# Calculated volume per atom and density of crystals of three elements

The table below lists the volume per atom and density of 16 crystals of three elements, calculated with r2SCAN in VASP 6.6.1.

```
crystal,structure,volume per atom (Å³),density (g/cm³)
YInN2,P4/mmm,13.8,7.0
In2CuO4,spinel,12.8,6.6
BaPCl,Cc,31.2,3.6
CaCuAs,P-62m,18.9,5.2
MgZn2S3,Cm,20.5,3.4
Ga2InSb3,Imm2,30.9,5.6
VNiO3,Cmcm,13.6,3.9
MgZrN2,R-3m,11.4,5.2
Cd3TeS2,C2/m,23.1,6.3
CsSrBr3,Pnma,39.3,3.9
PdRuSi2,P2_1,13.3,8.3
Sc2CO,R-3m,12.1,4.1
ZrHfN,Pm,15.7,10.0
Ni3Cu3Sn2,R-3m,13.3,9.5
Pb4Bi2O,I4/mmm,29.5,10.2
TiAlSi,Fdd2,15.2,3.7
```

Of all entries, CsSrBr3 shows the largest volume per atom and MgZrN2 the smallest, with values of 39.3 Å³ and 11.4 Å³. The volume per atom and the density show no clear relation in this table. Throughout, density is taken as the mean atomic mass divided by the volume per atom. The conversion from u per Å³ to g/cm³ is a factor of 1.6605. Although the volume per atom of YInN2 (13.8 Å³) is close to that of VNiO3 (13.6 Å³), their density differs clearly: 7.0 g/cm³ against 3.9 g/cm³.